## Computed density of states near the Fermi level and density for crystals of space group I4_1/amd

The table lists the density of states near the Fermi level and density of 6 crystals of space group I4_1/amd. All values come from calculations with r2SCAN+rVV10 in the unnamed code.

<table>
<tr><th>crystal</th><th>DOS within 0.2 eV of the Fermi level (states/eV per atom)</th><th>density (g/cm³)</th></tr>
<tr><td>TiB</td><td>0.5</td><td>4.634</td></tr>
<tr><td>MoB</td><td>0.3</td><td>8.652</td></tr>
<tr><td>WB</td><td>0.3</td><td>15.710</td></tr>
<tr><td>MnB</td><td>0.3</td><td>6.545</td></tr>
<tr><td>HfCuN2</td><td>0.3</td><td>9.927</td></tr>
<tr><td>NiO2</td><td>0.5</td><td>5.196</td></tr>
</table>

In most pairs of crystals, the one with the higher density of states near the Fermi level has the lower density. No crystal here exceeds WB in density (15.710 g/cm³), and none falls below TiB (4.634 g/cm³).